The table lists surface energy, electron affinity, ionisation energy and minimum direct gap for 18 films that contain cadmium. We compute every value with LDA, running SIESTA.

| crystal | crystal structure | film | surface energy (J/m²) | electron affinity (eV) | ionisation energy (eV) | minimum direct gap (eV) |
|---|---|---|---|---|---|---|
| Cd3Br4F2(100) | I4/mmm | 4.0 Å | 0.3 | 4.7 | 6.29 | 1.60 |
| Cd2SnO4(010) | Pbam | 5.0 Å | 1.3 | 5.0 | 5.95 | 0.92 |
| Zn2CdSe3(11-20) | P3m1 | 4.0 Å | 0.5 | 3.5 | 6.06 | 2.51 |
| Cd2TeSe(11-20) | P3m1 | 8.9 Å | 0.3 | 4.2 | 5.79 | 1.62 |
| CdHgSeS(11-20) | R3m | 4.2 Å | 0.4 | 4.1 | 5.86 | 1.75 |
| MgCdTeS(11-20) | R3m | 8.6 Å | 0.4 | 3.9 | 5.86 | 1.92 |
| Mg4CdO5(010) | Immm | 8.6 Å | 1.1 | 2.8 | 5.13 | 2.34 |
| CdSe(110) | zinc blende | 4.3 Å | 0.4 | 4.0 | 5.98 | 2.03 |
| CdS(110) | zinc blende | 14.4 Å | 0.6 | 4.5 | 6.04 | 1.56 |
| Cd2SeS(100) | Pmn2_1 | 6.2 Å | 0.5 | 4.0 | 6.04 | 2.06 |
| SrCdF4(11-20) | R-3m | 5.9 Å | 0.8 | 2.6 | 6.55 | 4.18 |
| MgCdTe2(11-20) | P3m1 | 9.1 Å | 0.4 | 3.6 | 5.82 | 2.17 |
| Zn2CdHg3Te6(010) | Cm | 13.4 Å | 0.3 | 4.0 | 5.23 | 1.19 |
| ZnCd2Te2S(010) | Imm2 | 8.6 Å | 0.4 | 4.2 | 5.28 | 1.09 |
| CdSnAs2(11-20) | R-3m | 4.0 Å | 0.6 | 4.1 | 5.11 | 1.35 |
| ScInCdO4(11-20) | R3m | 5.1 Å | 1.4 | 4.1 | 5.53 | 1.48 |
| CdHgS2(11-20) | R3m | 6.2 Å | 0.6 | 4.2 | 5.67 | 1.48 |
| MgCdS2(11-20) | P3m1 | 4.0 Å | 0.6 | 3.5 | 6.61 | 3.11 |

- Of all these crystals, SrCdF4(11-20) shows the smallest electron affinity at 2.6 eV, while Cd2SnO4(010) reaches 5.0 eV, the largest electron affinity here.
- The table shows a clear tendency. Crystals whose electron affinity is larger mostly have a minimum direct gap that is smaller.
- One exception shows up with Cd2TeSe(11-20) and Zn2CdHg3Te6(010): Cd2TeSe(11-20) has the larger electron affinity (4.2 eV against 4.0 eV), and still its minimum direct gap is larger, 1.62 eV against 1.19 eV.
- The same thing happens with Cd3Br4F2(100) and CdSnAs2(11-20). Going from CdSnAs2(11-20) to Cd3Br4F2(100), the electron affinity rises from 4.1 eV to 4.7 eV, and still the minimum direct gap of Cd3Br4F2(100), at 1.60 eV, is larger than the 1.35 eV of CdSnAs2(11-20).
- We get a mean electron affinity of 3.5 eV for the 4 crystals that contain magnesium and 4.1 eV for all the others.